This exercise uses calculated data for 6 films with (11-20) faces. The table gives electron affinity, band gap and ionisation energy, obtained with PBEsol+D3 in SIESTA 5.4.2. All crystal structures had been optimized with r2SCAN before the calculations.

```
crystal            crystal structure    film  electron affinity (eV)  band gap (eV)  ionisation energy (eV)
GaInAs2(11-20)                   R3m  10.4 Å                   3.979            0.9                     4.9
MgCdAsCl(11-20)                 P3m1   6.6 Å                   4.341            0.7                     5.0
In2AsP(11-20)                    R3m   6.3 Å                   4.478            0.6                     5.1
Mg2Cd3Te5(11-20)                 R3m   4.6 Å                   3.123            2.6                     5.7
Zn3Hg2SeS4(11-20)                R3m   4.0 Å                   3.575            2.3                     5.9
KBrO3(11-20)                     R3m  17.8 Å                   2.498            3.8                     6.3
```

The ionisation energy and the band gap go roughly hand in hand here. A higher ionisation energy generally comes with a larger band gap. An exception to the trend: In2AsP(11-20) has a higher ionisation energy than GaInAs2(11-20) (5.1 eV against 4.9 eV), but a smaller band gap (0.6 eV against 0.9 eV).